Calculated heat capacity at 300 K and shear modulus of 12 crystals of two elements are collected in the table. All values were obtained with PET-OMAD-S in UPET.

```
crystal     structure  isobaric heat capacity at 300 K (J/(K·mol of atoms))  shear modulus (GPa)
GeO2         I4_1/amd                                                  17.7                   88
HfAl             Cmcm                                                  23.2                   82
V3Si            Pm-3n                                                  22.4                   86
SrPd             Cmcm                                                  24.9                   20
Be2B     antifluorite                                                  15.2                  135
Ni3S2             R32                                                  22.3                   60
YPb3       Cu3Au type                                                  25.8                    9
Mg3As2           C2/m                                                  23.8                   25
Ca2Si    antifluorite                                                  24.1                   23
ZnTe      zinc blende                                                  24.2                   23
Ge5C3           P-43m                                                  19.2                   87
CrB          I4_1/amd                                                  17.0                  202
```

Crystals with a higher heat capacity at 300 K tend to have a lower shear modulus. The trend does not hold for HfAl and Ni3S2. Although the heat capacity at 300 K of HfAl is higher (23.2 J/(K·mol of atoms) compared with 22.3 J/(K·mol of atoms)), its shear modulus is higher, at 82 GPa against 60 GPa. The highest shear modulus in the set belongs to CrB, at 202 GPa, while YPb3 has the lowest shear modulus, at 9 GPa.